### Density and volume per atom of crystals of two elements

We calculated the density and volume per atom of 9 crystals of two elements with PBEsol+D3. The calculations used VASP. The table gives the results. Unlike the other columns, the mean atomic mass needs no calculation. The formula gives it.

```
crystal              density (g/cm³)  volume per atom (Å³)  mean atomic mass (u)
ScAl3 (Cu3Au type)              3.17                 16.49                  31.5
Sc2C (antifluorite)             3.95                 14.28                  34.0
VS2 (CdI2 type)                 4.14                 15.38                  38.4
GaP (wurtzite)                  4.22                 19.79                  50.3
TiC (WC type)                   4.79                 10.38                  29.9
ZnSe (zinc blende)              5.51                 21.73                  72.2
TaS2 (CdI2 type)                7.58                 17.89                  81.7
NiSb (NiAs type)                9.19                 16.31                  90.2
TaN (NiAs type)                15.43                 10.49                  97.5
```

The largest volume per atom in the table belongs to ZnSe (21.73 Å³). The smallest volume per atom belongs to TiC (10.38 Å³). The mean atomic mass does not follow the volume per atom in any clear way here. The volume per atom of ScAl3 (16.49 Å³) is close to that of NiSb (16.31 Å³). The mean atomic mass, however, is 31.5 u for ScAl3 and 90.2 u for NiSb.